Crystals that contain platinum: Fermi velocity and mean nearest-neighbour distance

17 crystals that contain platinum, each with its Fermi velocity and mean nearest-neighbour distance. The numbers come from my LDA calculations in VASP.

| crystal | mean Fermi velocity (×10⁵ m/s) | mean nearest-neighbour distance (Å) |
|---|---|---|
| ZrPt3 (Cu3Au type) | 3.8 | 2.8139 |
| AlCuAgPt (Pmmm) | 7.0 | 2.6176 |
| AlCuPt2 (P4/mmm) | 6.1 | 2.6207 |
| NbAlPtRu (P4mm) | 4.1 | 2.6011 |
| PtSe (P4_2/mmc) | 2.3 | 2.4147 |
| Pd3Pt (I4/mmm) | 2.8 | 2.7241 |
| Ni3Pt (Pmmm) | 2.2 | 2.4432 |
| PtW2 (fluorite) | 4.8 | 2.5898 |
| PdPtTe2 (R3m) | 7.9 | 2.5858 |
| Ag3Pt (Cmmm) | 8.0 | 2.7959 |
| BaHfPt2 (Amm2) | 3.1 | 2.7866 |
| LiGaAgPt (F-43m) | 10.2 | 2.6529 |
| CuPtMo2 (Pmm2) | 3.8 | 2.6472 |
| Pt2Si (I4/mmm) | 10.6 | 2.4551 |
| CoPtO2 (R-3m) | 5.7 | 1.8984 |
| ZnPt (P4/mmm) | 11.8 | 2.6342 |
| AlCuPt2 (I4/mmm) | 9.7 | 2.6156 |

Sorting by mean nearest-neighbour distance gives no clear order in the Fermi velocity.